## The entropy at 298 K and elastic constant C12 of crystals of three elements

Using VASP at the PBEsol level, we have calculated the entropy at 298 K and elastic constant C12 of 14 crystals of three elements, and the table below sets them side by side. The mean atomic mass listed in the table follows from the formula of each crystal and does not depend on the calculations.

```
crystal,structure,entropy at 298 K (J/(K·mol of atoms)),mean atomic mass (u),C12 (GPa)
CdPb3Te4,R-3m,54,155.55,33.71
InSbTe2,R-3m,50,122.94,21.12
MgCdSe2,P3m1,38,73.66,42.84
AgGaS2,I-42d,34,60.43,65.12
Li2InPt,F-43m,32,80.95,76.27
TaSiAs,P4/nmm,26,94.65,119.06
HfNbC,R3m,24,94.47,118.92
NaScO2,R-3m,18,24.99,70.05
ZrMoC2,P-6m2,17,52.80,191.76
Zr2TiC3,I4/mmm,16,44.39,142.99
Ta2VN3,P-6m2,15,75.81,202.51
MgTiO3,R-3,15,24.03,144.61
ScHf3B8,P6/mmm,13,55.58,56.32
YZr3B8,P6/mmm,12,37.42,47.15
```

The entropy at 298 K is highest for CdPb3Te4, where it reaches 54 J/(K·mol of atoms), and lowest for YZr3B8, where it comes to 12 J/(K·mol of atoms). We can see a general tendency here: where the mean atomic mass is higher, the entropy at 298 K is mostly higher as well. The tendency does not hold for ScHf3B8 and NaScO2. With a higher mean atomic mass (55.58 u against 24.99 u), ScHf3B8 still has a lower entropy at 298 K (13 J/(K·mol of atoms) against 18 J/(K·mol of atoms)). Another case of this kind is TaSiAs set beside MgCdSe2: the mean atomic mass of TaSiAs is higher (94.65 u versus 73.66 u), whereas its entropy at 298 K is lower, 26 J/(K·mol of atoms) against 38 J/(K·mol of atoms) for MgCdSe2. The 3 crystals that contain zirconium have a mean entropy at 298 K of 15 J/(K·mol of atoms), while the remaining ones average 29 J/(K·mol of atoms).